Distance to the site's neighbours and change in volume per atom of point defects in crystals that contain aluminium

For 17 point defects in crystals that contain aluminium we calculated the distance to the site's neighbours and change in volume per atom with r2SCAN+D3(BJ), using the unnamed plane-wave code, and the results are collected in the following table.

```
crystal     crystal structure                      defect  mean distance to neighbours (Å)  change in volume (%)
YSc3AlN5                  R3m   C-doped, cell of 30 atoms                           2.3344                  0.76
Al2Ga2SnO8               C2/m                    6.25% Cl                           2.4627                  7.32
AlP               zinc blende                    6.25% Br                           2.7599                  1.15
GaAlP2                  P-4m2  Ge-doped, cell of 32 atoms                           2.3654                 -0.18
ScZn3AlO6                 R3m  In-doped, cell of 44 atoms                           2.0947                  1.87
Al3B2AsP4                 R3m  Si-doped, cell of 40 atoms                           2.2308                 -0.18
La3AlO                  Pm-3m   S-doped, cell of 40 atoms                           2.6842                  3.56
ThAl2Au2               P4/nmm  Cu-doped, cell of 30 atoms                           2.4485                 -0.97
AlGaO3                    R-3                    7.14% Zn                           2.0242                  0.71
Al2Au            antifluorite  Zn-doped, cell of 48 atoms                           2.5586                 -0.33
Al3Ru2                 I4/mmm  Ga-doped, cell of 45 atoms                           2.7601                  0.03
LaAl3Ag                  I4mm  Si-doped, cell of 45 atoms                           2.6040                 -0.53
NaAlO2                   R-3m  Ga-doped, cell of 64 atoms                           1.9854                  0.59
AlGa7Se5S3               P3m1  In-doped, cell of 48 atoms                           2.5415                  0.86
ScAl2             cubic Laves                    6.25% Hf                           3.1287                 -0.38
Al4As3P                  Amm2  Sn-doped, cell of 64 atoms                           2.5850                  0.60
AlB2PN2                    Cm                        5% O                           1.4157                 -1.85
```

We see no clear link between the change in volume per atom and the distance to the site's neighbours among these crystals.